### Calculated bulk modulus and maximum zone-centre phonon frequency without LO shift of crystals of space group P3m1 that contain arsenic

Values of bulk modulus and maximum zone-centre phonon frequency without LO shift for 16 crystals of space group P3m1 that contain arsenic are given below. They were calculated with VASP 6.6.1 at the PBE level. The atomic mass column is taken from the formula. It was not calculated.

| crystal | mean atomic mass (u) | bulk modulus (GPa) | max. phonon at Γ, no LO shift (cm⁻¹) |
|---|---|---|---|
| Ga2BAs3 | 63 | 73.14 | 607 |
| Al3SbAs2 | 59 | 59.51 | 358 |
| AlInSbAs | 85 | 48.68 | 290 |
| Ga3SbAs2 | 80 | 53.30 | 247 |
| Al4As3P | 45 | 70.83 | 421 |
| HgSnAsN | 102 | 55.52 | 520 |
| In3SbAs2 | 103 | 43.67 | 200 |
| Al3AsPN | 33 | 89.23 | 652 |
| TaNbAsP | 95 | 179.28 | 360 |
| AlGa2As3 | 65 | 63.36 | 354 |
| AlGa2Sb2As | 81 | 50.21 | 342 |
| Ga5InAs3P3 | 65 | 65.27 | 360 |
| Cd2AsI | 107 | 15.82 | 201 |
| Al2BiAs | 84 | 49.32 | 338 |
| AlIn2As2P | 73 | 58.99 | 348 |
| AlGa3SbAs3 | 73 | 55.43 | 324 |

In most cases, the crystal with the higher bulk modulus also has the higher maximum zone-centre phonon frequency without LO shift. Compare AlGa2As3 with HgSnAsN. The bulk modulus is 63.36 GPa for AlGa2As3 and 55.52 GPa for HgSnAsN. The maximum zone-centre phonon frequency without LO shift is 354 cm⁻¹ for AlGa2As3 and 520 cm⁻¹ for HgSnAsN, so AlGa2As3 has the lower maximum zone-centre phonon frequency without LO shift despite its higher bulk modulus.

Down the group, with only one element changed, the maximum zone-centre phonon frequency without LO shift falls steadily: Al3SbAs2 358 cm⁻¹, Ga3SbAs2 247 cm⁻¹, In3SbAs2 200 cm⁻¹. The highest maximum zone-centre phonon frequency without LO shift is found for Al3AsPN, with 652 cm⁻¹. The lowest is found for In3SbAs2, with 200 cm⁻¹. With 55.52 GPa and 55.43 GPa, the bulk moduli of HgSnAsN and AlGa3SbAs3 nearly match. Their maximum zone-centre phonon frequencies without LO shift, 520 cm⁻¹ and 324 cm⁻¹, do not.